## Calculated minimum direct gap, density and mean nearest-neighbour distance of crystals of three elements

The minimum direct gap, density and mean nearest-neighbour distance of 10 crystals of three elements are shown below. They were computed with VASP at the r2SCAN level. The column for mean atomic mass is taken from the formula of each crystal. It is not a calculated result.

| crystal | structure | minimum direct gap (eV) | density (g/cm³) | mean nearest-neighbour distance (Å) | mean atomic mass (u) |
|---|---|---|---|---|---|
| Cs2HfI6 | Fm-3m | 2.5 | 4.9 | 3.142 | 134 |
| Cd3Te2Se | C222 | 0.6 | 6.3 | 2.787 | 112 |
| PbHCl | P4/nmm | 2.7 | 7.0 | 2.633 | 81 |
| Mg2AsI | R3m | 1.2 | 3.3 | 2.604 | 63 |
| In4As3P | P-43m | 0.3 | 5.3 | 2.601 | 89 |
| Cu4I3Cl | P-43m | 1.4 | 5.5 | 2.465 | 84 |
| CsSnF3 | R3c | 4.2 | 4.5 | 2.271 | 62 |
| ScTaO4 | P-1 | 4.0 | 7.3 | 1.982 | 48 |
| Al2BN3 | I-4m2 | 3.8 | 3.3 | 1.765 | 18 |
| Si3SnO8 | P3m1 | 3.9 | 2.4 | 1.627 | 28 |

Most crystals with a larger minimum direct gap show a lower mean atomic mass. CsSnF3 goes against this tendency when set beside Al2BN3. Its minimum direct gap is larger (4.2 eV against 3.8 eV). Its mean atomic mass is higher (62 u against 18 u).

Cs2HfI6 and Mg2AsI likewise depart from the pattern. Although Cs2HfI6 has a larger minimum direct gap (2.5 eV versus 1.2 eV), its mean atomic mass is higher (134 u versus 63 u). Among these crystals, the minimum direct gap is largest for CsSnF3 and smallest for In4As3P. The values are 4.2 eV and 0.3 eV.